### Results of a calculation of effective hole mass and minimum direct gap for crystals of four elements

For this numerical experiment the effective hole mass and minimum direct gap of 16 crystals of four elements were calculated with PBE, using CP2K, and the results are collected in the following table. The geometries entering the calculations had been obtained earlier by relaxation with PBEsol. No calculation was needed for the mean atomic mass, which is obtained directly from the chemical formula.

| crystal | mean atomic mass (u) | hole mass (mₑ) | minimum direct gap (eV) |
|---|---|---|---|
| SrSc2TiO6 (Imm2) | 32.1 | 1.68 | 2.978 |
| Hf2SiSnO8 (Immm) | 52.6 | 1.61 | 2.049 |
| NaLiIn2Se4 (I-4) | 71.9 | 0.49 | 1.578 |
| KSn2BiO6 (Amm2) | 58.1 | 1.63 | 1.962 |
| Mg2GeSnN4 (Pc) | 37.0 | 0.53 | 1.999 |
| ScAl4InN6 (Cm) | 29.3 | 1.31 | 2.705 |
| Hg2Pb2SeS3 (P3m1) | 123.8 | 0.23 | 0.343 |
| Al2Ga6As7P (P3m1) | 64.2 | 0.15 | 0.666 |
| NbAlPb2O6 (Amm2) | 63.0 | 0.43 | 1.178 |
| ScGaIn2O6 (R3) | 44.0 | 2.01 | 2.620 |
| TiGe2SnO6 (P4/mmm) | 40.8 | 1.41 | 1.966 |
| KLaTi2O6 (Pmm2) | 37.0 | 1.37 | 2.050 |
| LaLuTa2O8 (C2) | 67.0 | 2.07 | 4.087 |
| Li2NbBiO6 (R-3) | 41.2 | 2.22 | 1.836 |
| Sc3AlInN5 (Cm) | 34.7 | 0.60 | 1.471 |
| Sn2PClO4 (Ama2) | 46.0 | 0.67 | 2.628 |

Within the table, LaLuTa2O8 has the largest minimum direct gap, at 4.087 eV, while Hg2Pb2SeS3 has the smallest, at 0.343 eV. On the whole, the effective hole mass is larger where the minimum direct gap is larger, even if not every pair of crystals follows this pattern. Not all crystals follow the trend, as ScAl4InN6 and Li2NbBiO6 show. The minimum direct gap is larger for ScAl4InN6 (2.705 eV versus 1.836 eV), but the effective hole mass of ScAl4InN6, 1.31 mₑ, is smaller than that of Li2NbBiO6, 2.22 mₑ. For the 10 crystals that contain oxygen, the mean minimum direct gap is 2.335 eV, and for all other crystals in the table it is 1.460 eV. With minimum direct gap values of 2.620 eV and 2.628 eV, ScGaIn2O6 and Sn2PClO4 are nearly equal in this respect, while their effective hole mass values, 2.01 mₑ and 0.67 mₑ, are clearly apart.